Using LDA in GPAW, we calculated the minimum direct gaps of 18 crystals that contain gallium, and the results are collected in the table below. Each structure had first been relaxed with PBEsol, a separate method from that used for the calculations themselves. The mean atomic mass in the table is not a calculated result, but follows directly from each formula.

| crystal | minimum direct gap (eV) | mean atomic mass (u) |
|---|---|---|
| GaInHgSe4 (Aem2) | 0.2 | 100.1 |
| TaGaPb2N4 (P4mm) | 0.8 | 90.1 |
| GaAlSb2 (P3m1) | 0.2 | 85.1 |
| SrGaSnH (P3m1) | 0.5 | 69.3 |
| GaIn2P3 (I-4m2) | 0.7 | 65.4 |
| Ga2CuAuO4 (P-6m2) | 1.4 | 58.0 |
| Al2GaAs2P (P3m1) | 1.3 | 50.8 |
| GaP (R-3m) | 1.1 | 50.3 |
| GaInO3 (R32) | 1.8 | 46.5 |
| Al3Ga2InP6 (Pm) | 1.4 | 43.4 |
| GaAlP2 (P3m1) | 1.6 | 39.7 |
| ScGaCu2O4 (P312) | 1.7 | 38.2 |
| Ga3InB2N6 (P3m1) | 0.9 | 35.8 |
| YAl2GaO6 (Cm) | 3.3 | 30.9 |
| LiGaO2 (P4_12_12) | 3.3 | 27.2 |
| LiGaO2 (Pna2_1) | 3.3 | 27.2 |
| GaHO2 (Pnma) | 3.6 | 25.7 |
| Al3GaO6 (R3) | 4.9 | 24.7 |

Those 8 crystals that contain oxygen come out at 2.9 eV for the mean minimum direct gap, and the remaining crystals at 0.9 eV. A higher mean atomic mass tends to go with a smaller minimum direct gap in this table. One pair that breaks the pattern is GaInO3 and Ga3InB2N6. Although GaInO3 has a higher mean atomic mass (46.5 u, compared with 35.8 u for Ga3InB2N6), its minimum direct gap is larger (1.8 eV, compared with 0.9 eV).

Calculations of this kind cannot tell us whether all of these crystals can actually be made, and some of them exist only on paper.